Data brief: effective hole mass, density and effective electron mass of crystals that contain gallium

Calculated values of effective hole mass, density and effective electron mass are given for 11 crystals that contain gallium. The calculations used PBEsol+D3 in SIESTA 5.4.2.

```
crystal             hole mass (mₑ)  density (g/cm³)  electron mass (mₑ)
AlGaAg2O4 (P-6m2)              1.3             6.87               0.433
GaP (zinc blende)              0.2             4.14               0.305
AlGa3In2N6 (P31m)              0.4             6.10               0.142
Al2GaIn3N6 (Cm)                0.3             5.86               0.115
Al2GaAs3 (I-4m2)               0.2             4.21               0.103
GaIn3Se3S (P3m1)               0.1             5.30               0.068
Ga6Sb2AsP3 (P1)                0.1             4.97               0.056
GaCuTe2 (I-42d)                0.1             6.09               0.049
GaAgTe2 (I-42d)                0.1             6.13               0.046
GaAs (zinc blende)             0.1             5.29               0.028
AlGa2Sb3 (P3m1)                0.1             5.13               0.027
```

Values of effective electron mass range from 0.027 mₑ for AlGa2Sb3 to 0.433 mₑ for AlGaAg2O4. Where the effective hole mass is larger, the effective electron mass is mostly larger too. Compare Al2GaIn3N6 with GaP: the effective hole mass is 0.3 mₑ against 0.2 mₑ, so larger for Al2GaIn3N6, while the effective electron mass of Al2GaIn3N6 is smaller, 0.115 mₑ against 0.305 mₑ.